## Crystals that contain boron and their calculated shear modulus, transverse speed of sound and density

The following table gives calculated values of shear modulus, transverse speed of sound and density for 9 crystals that contain boron. The calculations were carried out in UPET 0.3.1 at the PET-MAD-S 1.6+D3(BJ) level. The mean atomic mass is included for comparison. It follows from the formula and is not an outcome of the calculations.

```
crystal     structure  shear modulus (GPa)  transverse speed of sound (km/s)  density (g/cm³)  mean atomic mass (u)
AlGaB2N4         Amm2                  184                             6.430            4.450                  21.8
B6Sb             R-3m                  145                             5.757            4.365                  26.7
Al2BP2N          P3m1                   74                             5.125            2.804                  23.5
Al2GaB3P6          Cm                   77                             5.057            3.029                  28.5
GaBPN            P3m1                  113                             5.029            4.475                  31.4
B7Sb4P3           R3m                  105                             4.501            5.169                  46.8
In6BAs7           R3m                   24                             2.084            5.593                  87.4
Rb2B2SeS5        P2_1                   11                             1.862            3.096                  43.2
Rb4B4Se5S7         P1                   10                             1.710            3.488                  50.2
```

Within the table, AlGaB2N4 has the highest transverse speed of sound, at 6.430 km/s, while Rb4B4Se5S7 has the lowest, at 1.710 km/s. A general tendency emerges from the data, in that a lower transverse speed of sound is usually found in crystals with a higher mean atomic mass. An exception to the trend appears when B6Sb is compared with Al2BP2N. The mean atomic mass of B6Sb, 26.7 u, is higher than that of Al2BP2N, 23.5 u, and still its transverse speed of sound is higher, 5.757 km/s against 5.125 km/s. Splitting the table into the 3 crystals that contain aluminium and the rest, we obtain mean transverse speed of sound values of 5.537 km/s and 3.490 km/s, respectively.